The work function and density of states near the Fermi level in this table were calculated for 9 films with (001) faces with PBE. The calculations were run in PySCF. Structural relaxation had been done earlier, with PBEsol.

| crystal | crystal structure | film | work function (eV) | DOS within 0.2 eV of the Fermi level (states/eV per atom) |
|---|---|---|---|---|
| ZrGe(001) | rock salt | 16.2 Å | 4.4 | 0.21 |
| Ag(001) | fcc | 8.2 Å | 4.2 | 0.28 |
| HfSi2(001) | Cmcm | 7.3 Å | 4.4 | 0.35 |
| LaTe(001) | rock salt | 16.0 Å | 2.9 | 0.53 |
| Ti2N(001) | I4_1/amd | 4.4 Å | 3.3 | 0.57 |
| WSi2(001) | I4/mmm | 7.8 Å | 4.5 | 0.61 |
| PbBi2(001) | – | 7 Å, Bi at the surface | 4.5 | 0.63 |
| PbSb2(001) | – | 7 Å, Sb at the surface | 4.8 | 0.70 |
| La(001) | fcc | 5.1 Å | 2.8 | 2.29 |

Of all entries, La(001) has the smallest work function at 2.8 eV, and PbSb2(001) the largest at 4.8 eV. In this table, the density of states near the Fermi level and the work function show no clear relation to each other.